The table lists the substitution energy, distance to the site's neighbours and density of states near the Fermi level of 9 point defects in crystals that contain aluminium, calculated with PBEsol in VASP.

| crystal | crystal structure | defect | substitution energy (eV) | mean distance to neighbours (Å) | DOS within 0.4 eV of the Fermi level (states/eV per atom) |
|---|---|---|---|---|---|
| KNa3Al2In2 | P-4m2 | Pb-doped, cell of 32 atoms | 0.015 | 3.267 | 0.25 |
| Al4CuPt | I422 | Si-doped, cell of 24 atoms | 0.309 | 2.958 | 0.35 |
| NbAl12 | Im-3 | Ga-doped, cell of 26 atoms | -0.039 | 2.849 | 0.46 |
| ZrAlNi | P-62m | Hf-doped, cell of 27 atoms | 0.017 | 2.837 | 0.57 |
| Al5Co2 | P6_3/mmc | Pb-doped, cell of 28 atoms | 3.302 | 2.696 | 0.32 |
| AlCuIr | Pmmm | Ni-doped, cell of 24 atoms | 0.338 | 2.686 | 0.46 |
| Al2PtRu | Heusler | Cu-doped, cell of 32 atoms | 1.963 | 2.554 | 0.32 |
| AlCo | CsCl type | Mo-doped, cell of 32 atoms | 2.032 | 2.443 | 0.64 |
| AlGaPN | Pm | C-doped, cell of 32 atoms | 2.059 | 2.010 | 0.10 |

The substitution energy and the density of states near the Fermi level of these crystals do not appear to be related in any systematic way. A close agreement in substitution energy between Mo-doped AlCo (2.032 eV) and C-doped AlGaPN (2.059 eV) is not reflected in their density of states near the Fermi level, which is 0.64 states/eV per atom for Mo-doped AlCo and 0.10 states/eV per atom for C-doped AlGaPN. The density of states near the Fermi level ranges from 0.10 states/eV per atom for C-doped AlGaPN to 0.64 states/eV per atom for Mo-doped AlCo. The defects considered are neutral. Their energies are given for exchange of atoms with the pure elements.